Table of formation energy and density of states near the Fermi level, crystals of space group R-3m

We calculated formation energy and density of states near the Fermi level for 8 crystals of space group R-3m. The runs used LDA in SIESTA 5.4.2. Results are in the table. Note on the mass column: it is taken from the formula and was not calculated.

```
crystal     formation energy (eV/atom)  DOS within 0.2 eV of the Fermi level (states/eV per atom)  mean atomic mass (u)
TaNb3N4                         -1.623                                                      0.433                    64
Sc2Ni3S2                        -0.970                                                      0.451                    47
TaS2                            -1.302                                                      0.468                    82
NiPdPt2Si2                      -0.347                                                      0.482                   102
PdTe                            -0.240                                                      0.518                   117
FeNiPt2Si2                      -0.233                                                      0.570                    93
NiPt2IrSi2                      -0.103                                                      0.605                   116
Sc2Sb2Te3                       -0.210                                                      0.996                   102
```

In most cases, a higher formation energy goes with a higher density of states near the Fermi level. An exception: Sc2Ni3S2 has a higher formation energy than TaS2 (-0.970 eV/atom, -1.302 eV/atom), but a lower density of states near the Fermi level (0.451 states/eV per atom, 0.468 states/eV per atom).